## Change in volume per atom and distance to the site's neighbours for point defects in crystals that contain barium

The change in volume per atom and distance to the site's neighbours given below for 20 point defects in crystals that contain barium were obtained from MACE-MPA-0 calculations performed with MACE.

```
crystal     crystal structure                                              defect  change in volume (%)  mean distance to neighbours (Å)
BaSr                CsCl type                           K-doped, cell of 32 atoms                   0.4                           4.2342
BaZn2O3                  Immm                                            5.56% In                   1.3                           2.1492
Ba2PbO4                I4/mmm                                             12.5% F                   4.8                           2.5153
Ba3P                 P6_3/mcm                           K-doped, cell of 24 atoms                   0.2                           3.3425
BaSi2                  P6/mmm                           Y-doped, cell of 36 atoms                  -2.3                           3.3120
Ba2HfTaO6              P4/mmm                                             16.7% N                   0.9                           2.1157
Ba2LaTaO6                 R-3                          Ti-doped, cell of 40 atoms                  -0.9                           2.0109
BaCaW2O8                  I-4                           N-doped, cell of 24 atoms                  -0.6                           1.8383
BaAg5                  P6/mmm  3.33% Zn, −0.8% biaxial strain in the (0001) plane                  -0.4                           2.8682
BaPd5                  P6/mmm                          Cs-doped, cell of 36 atoms                   0.3                           3.4966
BaWO4                  I4_1/a                           P-doped, cell of 24 atoms                   5.1                           2.2578
Ba2LaCu3O7               Pmmm                                             14.3% N                   3.1                           1.9691
BaO                 rock salt                          Cl-doped, cell of 32 atoms                   4.2                           3.0396
BaFe2As2               I4/mmm                                               25% P                  -2.0                           2.1931
BaReO3       cubic perovskite                           F-doped, cell of 40 atoms                   0.9                           2.1857
BaZrO3               P6_3/mmc                           P-doped, cell of 30 atoms                   2.2                           2.6613
BaTe                CsCl type                          As-doped, cell of 32 atoms                  -0.6                           3.5666
BaSrTi2O6                P4mm                           V-doped, cell of 30 atoms                  -0.3                           1.9747
BaAl2P2              P6_3/mmc                                              25% Ge                   3.4                           2.4703
BaSnO3       cubic perovskite                                               25% V                  -3.5                           2.0035
```

Within this set, the distance to the site's neighbours shows no systematic dependence on the change in volume per atom.